Computed band gaps for crystals that contain tin

For 6 crystals that contain tin, the band gaps given below were obtained from PBEsol+SOC calculations carried out in VASP. Prior to these calculations, all structures were relaxed with HSE06. Of the quantities in the table, the mean atomic mass alone is fixed by the formula and is not a calculated result.

| crystal | band gap (eV) | mean atomic mass (u) |
|---|---|---|
| HfSnO4 (Cmmm) | 2.318 | 60 |
| HfVSn2O8 (Immm) | 0.000 | 50 |
| ZnSnO3 (R-3) | 1.550 | 46 |
| CoSnO3 (R-3) | 0.000 | 45 |
| VSnO4 (Cmmm) | 0.000 | 39 |
| MgSnO3 (R-3) | 2.873 | 38 |

The mean atomic mass shows no systematic dependence on the band gap for these crystals.